### Table of maximum shift of a host atom and outward shift of the neighbours for point defects in crystals that contain indium

Listed below are 9 point defects in crystals that contain indium with their maximum shift of a host atom and outward shift of the neighbours. All values were calculated with GFN1-xTB in tblite 0.8.0.

| crystal | crystal structure | defect | max. shift of a host atom (Å) | mean outward shift of neighbours (Å) |
|---|---|---|---|---|
| Ga3InAs4 | P-43m | As vacancy, cell of 31 atoms | 1.1 | −0.40 |
| Al2InP3 | Pmm2 | P vacancy (site 3 of 4), cell of 23 atoms | 0.9 | −0.19 |
| AlInP2 | R3m | P vacancy (next to 1 Al and 3 In), cell of 27 atoms | 0.7 | −0.13 |
| In6AsP5 | C222 | P vacancy (site 2 of 3), cell of 23 atoms | 0.6 | −0.38 |
| Al2InAuP4 | Pmm2 | P-on-Au antisite, cell of 32 atoms | 0.3 | −0.25 |
| Ga5InAsP5 | P3m1 | Ga-on-As antisite, cell of 48 atoms | 0.2 | 0.04 |
| AlGa3InAs5 | R3m | Al-on-Ga antisite (site 2 of 3), cell of 30 atoms | 0.1 | −0.06 |
| Al6InAs2P5 | Imm2 | P-on-As antisite (next to 2 Al and 2 In), cell of 28 atoms | 0.1 | −0.05 |
| GaIn2As2P | P3m1 | As-on-P antisite, cell of 24 atoms | 0.0 | 0.03 |

The largest maximum shift of a host atom in the table is found for the As vacancy in Ga3InAs4 (1.1 Å), and the smallest for the As-on-P antisite in GaIn2As2P (0.0 Å). Where the maximum shift of a host atom is larger, the outward shift of the neighbours is mostly smaller. Against this tendency, the P vacancy in Al2InP3 has a larger maximum shift of a host atom than the P vacancy in In6AsP5 (0.9 Å against 0.6 Å) and still a larger outward shift of the neighbours (−0.19 Å against −0.38 Å).